## Crystals that contain lithium: formation energy and volume per atom

The formation energy and volume per atom were calculated for 11 crystals that contain lithium. The method is PET-MAD-S 1.6. The program is UPET. The mean atomic mass is not a calculated result. It follows from the formula.

| crystal | formation energy (eV/atom) | volume per atom (Å³) | mean atomic mass (u) |
|---|---|---|---|
| Li3AuCl4 (I4/mmm) | -1.53 | 18.94 | 44.95 |
| NaLiBrCl (R3m) | -1.97 | 21.30 | 36.32 |
| LiAsSe2 (Cc) | -0.64 | 22.76 | 59.95 |
| LiScSeS (P3m1) | -1.75 | 22.53 | 40.73 |
| LiAlPCl (P6_3mc) | -0.35 | 23.04 | 25.09 |
| Li3Al (I4/mmm) | -0.08 | 16.99 | 11.95 |
| LiPbP (P4_2/mmc) | -0.19 | 26.17 | 81.70 |
| NaLiB2H8 (Amm2) | -0.31 | 8.80 | 4.97 |
| NaLiIn2Te4 (I422) | -0.70 | 30.59 | 96.25 |
| BaLiGaF6 (P-31c) | -3.46 | 14.53 | 36.44 |
| LiBiTe2 (R3m) | -0.45 | 38.01 | 117.78 |

The largest value of the volume per atom is 38.01 Å³, for LiBiTe2. The smallest is 8.80 Å³, for NaLiB2H8. Crystals with a higher mean atomic mass mostly have a larger volume per atom. One exception is Li3AuCl4. It has a higher mean atomic mass than LiAlPCl (44.95 u against 25.09 u), but a smaller volume per atom (18.94 Å³ against 23.04 Å³).